Listed below are 16 crystals that contain oxygen and their volume per atom and band gap, each computed in VASP with rev-vdW-DF2.

| crystal | structure | volume per atom (Å³) | band gap (eV) |
|---|---|---|---|
| YTaO4 | P-4m2 | 11.45 | 2.34 |
| WO2 | R3m | 11.57 | 1.02 |
| Ga2Cd2O5 | P-3m1 | 11.87 | 0.70 |
| PdWO4 | Cmmm | 12.66 | 0.00 |
| Cr2SnPbO6 | P4mm | 12.79 | 0.00 |
| AgNO2 | Imm2 | 13.42 | 1.16 |
| CaSb2O6 | P-31m | 13.52 | 2.66 |
| WMoO6 | P4/n | 13.53 | 0.85 |
| Cd3GeO4 | Cm | 13.98 | 0.00 |
| GeO | P4/nmm | 14.26 | 1.07 |
| WSnO5 | Pmma | 14.84 | 0.00 |
| ZnSnPb2O5 | P3m1 | 16.04 | 0.00 |
| Bi2SeO5 | Aem2 | 16.08 | 2.78 |
| Zn2Cd3Sn3O8 | P4mm | 16.41 | 0.00 |
| Sn3SO6 | Cmcm | 17.02 | 2.47 |
| CuSn3O4 | Fmm2 | 17.45 | 0.36 |

No tendency linking the volume per atom to the band gap could be identified from these data. Of the crystals listed, CuSn3O4 has the largest volume per atom, 17.45 Å³, and YTaO4 has the smallest volume per atom, 11.45 Å³. For CaSb2O6 and WMoO6, the volumes per atom agree closely (13.52 Å³ and 13.53 Å³), while the band gap is 2.66 eV for the first and 0.85 eV for the second.